## Comparison of crystals that contain gallium by band gaps

Runs with HSE06@PBE in GPAW give the band gaps of 19 crystals that contain gallium shown below. All structures were relaxed with PBEsol before these calculations. Mean atomic masses come from the chemical formulas, not from the calculations.

| crystal | structure | mean atomic mass (u) | band gap (eV) |
|---|---|---|---|
| AlGa2Sb2As | Cm | 81 | 0.71 |
| Al5GaAs2N4 | P31m | 34 | 0.98 |
| AlGa3SbAs3 | Pmm2 | 73 | 1.05 |
| GaAlP2 | P2/m | 40 | 1.29 |
| Al3Ga2Sb5 | C2 | 83 | 1.45 |
| GaInCdSe4 | P222 | 88 | 1.70 |
| AlGaInAs2P | Cc | 65 | 1.74 |
| Ga3AsP2 | Cm | 58 | 2.05 |
| Al5GaAs6 | Cm | 55 | 2.06 |
| Al5GaAs6 | Pm | 55 | 2.07 |
| YGa3In2N6 | P31m | 51 | 2.12 |
| GaInCdO4 | R3m | 52 | 2.17 |
| GaAlP2 | Pm | 40 | 2.25 |
| Al4GaInP6 | Cm | 40 | 2.27 |
| AlGaInN3 | P2_1 | 42 | 2.86 |
| Al9Ga2InN12 | P31m | 28 | 4.02 |
| YAl6GaN8 | Pm | 27 | 4.06 |
| Al4GaBN6 | P3m1 | 23 | 4.81 |
| Al5GaN6 | P31m | 24 | 5.13 |

At the top in band gap stands Al5GaN6 with 5.13 eV, at the bottom AlGa2Sb2As with 0.71 eV. Sorting by band gap roughly reverses the order by mean atomic mass: the larger the band gap, the lower the mean atomic mass, on the whole. Compare Al5GaAs6 (Pm) with Al5GaAs2N4: the band gap of Al5GaAs6 (Pm) is larger at 2.07 eV (against 0.98 eV), but its mean atomic mass of 55 u is higher than the 34 u of Al5GaAs2N4. Compare also Al5GaAs6 (Cm) with GaAlP2 (P2/m): the larger band gap belongs to Al5GaAs6 (Cm) at 2.06 eV, against 1.29 eV for GaAlP2 (P2/m), yet Al5GaAs6 (Cm) has the higher mean atomic mass, 55 u against 40 u.

Not every crystal here is known to be makeable. Calculations of this kind cannot settle that, and some of the structures exist only on paper.